**Selected point defects in crystals that contain magnesium: calculated maximum atomic spin moment and gap between filled and empty levels**

Listed below are 8 point defects in crystals that contain magnesium with their maximum atomic spin moment and gap between filled and empty levels. All values were computed with vdW-DF-C09 using SIESTA. All calculations use structures previously relaxed with r2SCAN.

| crystal | crystal structure | defect | max. spin moment of an atom (μB) | gap between filled and empty levels (eV) |
|---|---|---|---|---|
| Na2MgC2O6 | R-3 | Hg-doped, cell of 44 atoms | 0.444 | 0.226 |
| Mg3Zn2CdO6 | P31m | Cu-doped, cell of 36 atoms | 0.570 | 0.000 |
| Mg2ZnO3 | P-3m1 | Cu-doped, cell of 36 atoms | 0.561 | 0.349 |
| MgVO2 | C2/m | Sr-doped, cell of 32 atoms | 2.256 | 0.157 |
| MgSe | wurtzite | Si-doped, cell of 72 atoms | 1.099 | 0.000 |
| CaMgC2O6 | R-3 | Ga-doped, cell of 40 atoms | 0.199 | 0.000 |
| MgCr2S4 | spinel | 12.5% Pd | 2.894 | 0.000 |
| MgZnO2 | Pmc2_1 | Ag-doped, cell of 32 atoms | 0.319 | 0.061 |

The data show no systematic dependence of gap between filled and empty levels on maximum atomic spin moment. Cu-doped Mg3Zn2CdO6 (maximum atomic spin moment 0.570 μB) and Cu-doped Mg2ZnO3 (maximum atomic spin moment 0.561 μB) are nearly equal in maximum atomic spin moment but not in gap between filled and empty levels, which is 0.000 eV for Cu-doped Mg3Zn2CdO6 and 0.349 eV for Cu-doped Mg2ZnO3.